### The mean nearest-neighbour distance and density of crystals of space group C2/c that contain oxygen

In this table you will find 8 crystals of space group C2/c that contain oxygen. I computed their mean nearest-neighbour distance and density with PET-OMat-S, running UPET. I have included the mean atomic mass, but it was not calculated in the same sense as the other columns. It comes from the formula alone.

| crystal | mean nearest-neighbour distance (Å) | mean atomic mass (u) | density (g/cm³) |
|---|---|---|---|
| CaMgSi2O6 | 1.7467 | 22 | 3.147 |
| CoH2SeO5 | 1.4929 | 24 | 3.615 |
| ZnNiSi2O6 | 1.7095 | 28 | 4.077 |
| TiVO4 | 1.9337 | 27 | 4.290 |
| CdNiSi2O6 | 1.7388 | 32 | 4.657 |
| ScTaO4 | 1.9543 | 48 | 7.070 |
| YTaO4 | 1.9761 | 56 | 7.360 |
| LaTaO4 | 1.9970 | 64 | 7.552 |

As a rough rule, the higher the density, the larger the mean nearest-neighbour distance, with some exceptions. Compare ZnNiSi2O6 and CaMgSi2O6. The density is 4.077 g/cm³ for ZnNiSi2O6 and 3.147 g/cm³ for CaMgSi2O6, the mean nearest-neighbour distance 1.7095 Å and 1.7467 Å. Here the crystal with the higher density has the smaller mean nearest-neighbour distance, contrary to the trend. The mean nearest-neighbour distance ranges from 1.4929 Å for CoH2SeO5 up to 1.9970 Å for LaTaO4. The mean nearest-neighbour distance grows steadily along ScTaO4 1.9543 Å, YTaO4 1.9761 Å, LaTaO4 1.9970 Å, as the changing element moves down its group.